**Point defects in crystals that contain oxygen: distance to the site's neighbours and change in volume per atom**

The table below lists 8 point defects in crystals that contain oxygen with their distance to the site's neighbours and change in volume per atom, all calculated with TM in VASP.

```
crystal,crystal structure,defect,mean distance to neighbours (Å),change in volume (%)
SrTiO3,cubic perovskite,"Mo-doped, cell of 40 atoms",1.969,0.7
CoPtO2,R-3m,"As-doped, cell of 28 atoms",1.917,2.6
WO3,P6/mmm,11.1% Si,1.776,0.5
LiNbO2,P6_3/mmc,12.5% Na,2.198,2.2
Bi2SeO2,I4/mmm,10% In,2.270,-1.2
HfSiO4,I4_1/amd,"Cd-doped, cell of 36 atoms",2.318,1.8
SrBi2O6,P-31m,"Ge-doped, cell of 27 atoms",1.917,-3.5
Ta2O5,Cmmm,"Y-doped, cell of 28 atoms",2.233,2.3
```

The distance to the site's neighbours is largest for Cd-doped HfSiO4 (2.318 Å) and smallest for WO3 with 11.1% Si (1.776 Å). Comparing the distance to the site's neighbours with the change in volume per atom across the table shows no clear pattern.